The table below lists the change in volume per atom and substitution energy of 19 arsenic-doped crystals that contain silicon, calculated with r2SCAN in VASP 6.6.1.

\begin{tabular}{lrrrr}
\hline
crystal & crystal structure & defect & change in volume (\%) & substitution energy (eV) \\
\hline
SrSi2 & P4\_332 & As-doped, cell of 24 atoms & 1.09 & -0.2 \\
Si5Ge3 & Pm & As-doped, cell of 32 atoms & 0.11 & 0.6 \\
Co3NiSi8 & Pm-3m & As-doped, cell of 24 atoms & 0.98 & 0.8 \\
NiSi3P4 & I-42m & As-doped, cell of 32 atoms & 0.79 & 1.8 \\
Si7C & R3 & As-doped, cell of 32 atoms & 3.49 & -0.8 \\
Si4GeSn & P3m1 & As-doped, cell of 36 atoms & -1.31 & 0.1 \\
Si2GeC & P3m1 & As-doped, cell of 32 atoms & 5.55 & -0.4 \\
Li2Si & R-3m & As-doped, cell of 24 atoms & -0.48 & -1.2 \\
Si3Sn & P-4m2 & As-doped, cell of 32 atoms & -1.72 & 0.2 \\
Si7Ge9 & P3m1 & As-doped, cell of 48 atoms & 0.20 & 0.6 \\
Si5Ge2SnC4 & R3 & As-doped, cell of 24 atoms & 0.00 & -0.2 \\
PdSi & P2\_13 & As-doped, cell of 32 atoms & 1.18 & 0.3 \\
CaSi2 & R-3m & As-doped, cell of 48 atoms & -0.04 & -0.2 \\
HfSiC2 & P3m1 & As-doped, cell of 32 atoms & 3.99 & 3.1 \\
Si7Ge2C3 & Cm & As-doped, cell of 36 atoms & 0.20 & 0.0 \\
Si3Ge2 & C2/m & As-doped, cell of 30 atoms & -0.24 & 0.6 \\
SiGe & R-3m & As-doped, cell of 32 atoms & -0.09 & 0.5 \\
FeSi & CsCl type & As-doped, cell of 32 atoms & 1.55 & 2.5 \\
Si3C & P3m1 & As-doped, cell of 32 atoms & 5.26 & 0.2 \\
\hline
\end{tabular}

The highest substitution energy in the table belongs to As-doped HfSiC2 (3.1 eV), whereas the lowest substitution energy is found for As-doped Li2Si (−1.2 eV). Knowledge of the change in volume per atom of a crystal in this table gives little indication of its substitution energy.

The defects are neutral, and their energies are for atoms exchanged with the pure elements.